We calculated the minimum direct gap and volume per atom of 9 crystals that contain germanium with r2SCAN+rVV10 in VASP, and the table collects the results.

| crystal | minimum direct gap (eV) | volume per atom (Å³) |
|---|---|---|
| MgGeSn2N4 (C2) | 1.325 | 14.5 |
| GeC (R3m) | 3.537 | 12.0 |
| GeSnSe2S2 (P2/m) | 0.910 | 23.2 |
| Si3Ge4Sn (R3m) | 0.159 | 23.0 |
| Ge7SnSe8 (Cm) | 1.009 | 24.2 |
| Mg2Ge (antifluorite) | 1.703 | 21.3 |
| GeH2 (P2_12_12_1) | 1.601 | 12.3 |
| Ge2SeS (Amm2) | 0.969 | 21.4 |
| TiPtGe (half-Heusler) | 1.990 | 17.4 |

Among these crystals, GeC has the smallest volume per atom, 12.0 Å³, while that of Ge7SnSe8 is largest, 24.2 Å³. A larger volume per atom tends to go with a smaller minimum direct gap in this table.

Ge7SnSe8 and Si3Ge4Sn go against this tendency: Ge7SnSe8 has the larger volume per atom (24.2 Å³ against 23.0 Å³), yet its minimum direct gap, 1.009 eV, is larger than that of Si3Ge4Sn, 0.159 eV. Of the crystals listed, 3 contain selenium. Their mean volume per atom is 22.9 Å³, compared with 16.8 Å³ for the others.